Results for crystals that contain bismuth: density, mean nearest-neighbour distance and formation energy

CP2K 2026.2 calculations at the LDA level provide the density, mean nearest-neighbour distance and formation energy listed here for 18 crystals that contain bismuth. Mean atomic masses in the table follow from the formulas and are not results of the calculations.

| crystal | structure | density (g/cm³) | mean nearest-neighbour distance (Å) | formation energy (eV/atom) | mean atomic mass (u) |
|---|---|---|---|---|---|
| ScIn2BiP2 | P-6m2 | 5.316 | 2.680 | 0.0634 | 91 |
| BiI3 | R-3 | 6.056 | 3.059 | −0.8209 | 147 |
| BiSb2I2Cl | Pmc2_1 | 6.202 | 2.940 | −0.4244 | 124 |
| Sc6InBiN8 | C2/m | 6.246 | 2.199 | −1.6197 | 44 |
| Ga4In4Bi3SbAs4 | R3m | 6.459 | 2.545 | −0.1116 | 112 |
| AlBiSb2Te6 | R3m | 6.813 | 2.959 | −0.1945 | 125 |
| ScBi2SbSe6 | R3m | 6.817 | 2.786 | −0.6358 | 106 |
| Ge2Bi2Te3SeS | Cm | 6.829 | 2.696 | −0.1219 | 117 |
| BiSbCl | Cm | 6.857 | 2.698 | −0.3891 | 122 |
| Bi2Sb2Te5Se | Pm | 7.291 | 2.954 | −0.1724 | 138 |
| CuBiS2 | R-3m | 7.438 | 2.593 | −0.2554 | 84 |
| GeBi4Te7 | P-3m1 | 7.842 | 3.043 | −0.1813 | 150 |
| InBBi2 | R3m | 8.717 | 2.506 | 0.5785 | 136 |
| InBiSb | P6_3/mmc | 8.776 | 3.150 | 0.0858 | 149 |
| AlIn5Bi6 | P-4m2 | 9.040 | 3.035 | 0.0161 | 155 |
| Bi2Te | P4/nmm | 9.928 | 3.177 | 0.1096 | 182 |
| V3Bi2 | R-3m | 10.390 | 2.636 | 0.1550 | 114 |
| ZnPbBi2 | P4/mmm | 10.946 | 3.179 | 0.1759 | 173 |

Mean atomic mass and mean nearest-neighbour distance tend to rise together here: a larger mean nearest-neighbour distance mostly comes with a higher mean atomic mass. Against the tendency, ScBi2SbSe6 has a larger mean nearest-neighbour distance than InBBi2 (2.786 Å against 2.506 Å) and still a mean atomic mass that is lower, 106 u against 136 u. Of all entries, ZnPbBi2 has the largest mean nearest-neighbour distance, at 3.179 Å, and Sc6InBiN8 the smallest, at 2.199 Å.